The table below lists the distance to the site's neighbours, change in volume per atom and maximum atomic spin moment of 11 point defects in crystals that contain zinc, as calculated with r2SCAN in the unnamed code.

```
crystal	crystal structure	defect	mean distance to neighbours (Å)	change in volume (%)	max. spin moment of an atom (μB)
MgZnSiO4	Imma	B-doped, cell of 56 atoms	1.8534	0.1	0.10
ZnGa2S4	P-42m	Ag-doped, cell of 28 atoms	2.4743	1.8	0.14
Zn2AlCuTe4	I-42m	Pb-doped, cell of 40 atoms	2.9794	2.1	0.11
Mg2Zn5O7	R3m	Cu-doped, cell of 42 atoms	1.9816	-0.1	0.66
ZnCd3O4	P-43m	Cu-doped, cell of 32 atoms	1.9651	-0.1	0.64
Sr2ZnMoO6	I4/m	V-doped, cell of 40 atoms	1.8810	-1.5	0.09
Zn3CdO4	P3m1	P-doped, cell of 48 atoms	2.2817	2.4	0.27
CaZnC2O6	R-3	Al-doped, cell of 40 atoms	1.7598	1.0	0.16
ZnAlNO	Pca2_1	C-doped, cell of 32 atoms	1.9607	1.1	0.45
MgZnO2	P3m1	2.78% N	1.9989	0.2	0.56
MgZn2Te3	Imm2	Bi-doped, cell of 30 atoms	3.1286	3.3	0.31
```

A larger distance to the site's neighbours is usually accompanied by a larger change in volume per atom in this table. Not every crystal fits. Cu-doped Mg2Zn5O7 has a larger distance to the site's neighbours than Al-doped CaZnC2O6 (1.9816 Å against 1.7598 Å), but a smaller change in volume per atom (-0.1 % against 1.0 %). The 8 crystals that contain oxygen have a mean distance to the site's neighbours of 1.9603 Å, compared with 2.8608 Å for the others. Of all the entries, Bi-doped MgZn2Te3 shows the largest distance to the site's neighbours (3.1286 Å) and Al-doped CaZnC2O6 the smallest (1.7598 Å).